## Band gaps of crystals of space group C2

For 10 crystals of space group C2, the band gaps were computed at the HSE06 level with VASP. The results are collected in the table. All crystal structures had first been relaxed with r2SCAN before the values were calculated. The column of mean atomic masses is taken from the formulas and does not stem from the calculations.

\begin{tabular}{lrr}
\hline
crystal & mean atomic mass (u) & band gap (eV) \\
\hline
Mg2Ge2As3P & 56.20 & 1.8 \\
Y2TaNbO8 & 48.30 & 5.3 \\
La3YTa2Nb2O16 & 54.56 & 5.3 \\
Cu4SiSn3P8 & 55.39 & 0.0 \\
Mo3Si4Ge2 & 60.61 & 0.5 \\
In2CuAgTe2Se2 & 101.77 & 0.8 \\
Sc6GaInN8 & 35.40 & 1.9 \\
Si2GeO6 & 24.98 & 6.8 \\
Mo3SiGe5 & 75.45 & 0.4 \\
Li7Mn4CoO12 & 21.64 & 2.3 \\
\hline
\end{tabular}

- The largest band gap in the table is found for Si2GeO6 (6.8 eV), the smallest for Cu4SiSn3P8 (0.0 eV).
- The mean atomic mass is mostly lower where the band gap is larger.
- An exception is formed by In2CuAgTe2Se2 and Cu4SiSn3P8: the band gap of In2CuAgTe2Se2 (0.8 eV) is larger than that of Cu4SiSn3P8 (0.0 eV), yet its mean atomic mass (101.77 u) is higher than that of Cu4SiSn3P8 (55.39 u).
- La3YTa2Nb2O16 and Sc6GaInN8 also depart from the tendency. Although a larger band gap is found for La3YTa2Nb2O16 (5.3 eV against 1.9 eV), its mean atomic mass is higher, with 54.56 u against 35.40 u for Sc6GaInN8.